# Computed lattice parameter c and density of crystals with the wurtzite structure

The table below holds calculated values of lattice parameter c and density for 9 crystals with the wurtzite structure. All of them come from PET-MAD-S 1.6+D3(BJ) runs in UPET.

| crystal | c (Å) | density (g/cm³) |
|---|---|---|
| HgTe | 7.6002 | 7.802 |
| ZnTe | 7.0511 | 5.729 |
| ZnS | 6.2121 | 4.192 |
| CdTe | 7.5489 | 5.768 |
| GaN | 5.1703 | 6.169 |
| GeC | 5.2924 | 5.951 |
| CdSe | 7.0358 | 5.606 |
| ZnO | 5.1968 | 5.782 |
| LiBr | 6.6467 | 2.978 |

HgTe has the highest density in the table, 7.802 g/cm³, and LiBr the lowest, 2.978 g/cm³. Sorting by the density leaves the lattice parameter c without any clear pattern. CdTe and ZnO have nearly the same density (5.768 g/cm³ and 5.782 g/cm³) but clearly different lattice parameters c (7.5489 Å and 5.1968 Å).